Volume per atom, formation energy and density of crystals of two elements

The table lists volume per atom, formation energy and density for 10 crystals of two elements, calculated with SevenNet-0 in SevenNet. The mean atomic mass is not a calculated result but follows from the formula.

| crystal | volume per atom (Å³) | mean atomic mass (u) | formation energy (eV/atom) | density (g/cm³) |
|---|---|---|---|---|
| Ru5Mo3 (R32) | 14.77 | 99 | −0.040 | 11.144 |
| SiSn3 (I-42d) | 25.85 | 96 | 0.186 | 6.169 |
| Ge7Sn (P3m1) | 25.36 | 78 | 0.022 | 5.134 |
| SbS (NiAs type) | 22.85 | 77 | 0.045 | 5.588 |
| Y5Si3 (P6_3/mcm) | 24.74 | 66 | −0.736 | 4.437 |
| FeCo5 (Cm) | 11.02 | 58 | 0.002 | 8.802 |
| Fe2B (I4/mcm) | 9.02 | 41 | −0.397 | 7.517 |
| Ge3N4 (Fd-3m) | 10.27 | 39 | −0.006 | 6.325 |
| GeO2 (C2/c) | 16.67 | 35 | −1.638 | 3.474 |
| SiO2 (P2_1) | 15.75 | 20 | −2.843 | 2.112 |

Sorting by mean atomic mass roughly sorts by formation energy as well, with higher formation energies mostly among crystals of higher mean atomic mass. Not every pair fits. Although the mean atomic mass of Ru5Mo3 is higher than that of SbS (99 u, 77 u), its formation energy, −0.040 eV/atom, is lower than the 0.045 eV/atom of SbS. Of all entries, SiSn3 reaches the highest formation energy, 0.186 eV/atom, while SiO2 has the lowest formation energy, −2.843 eV/atom. Crystals that contain silicon (3 in the table) average −1.131 eV/atom in formation energy, while the others average −0.287 eV/atom.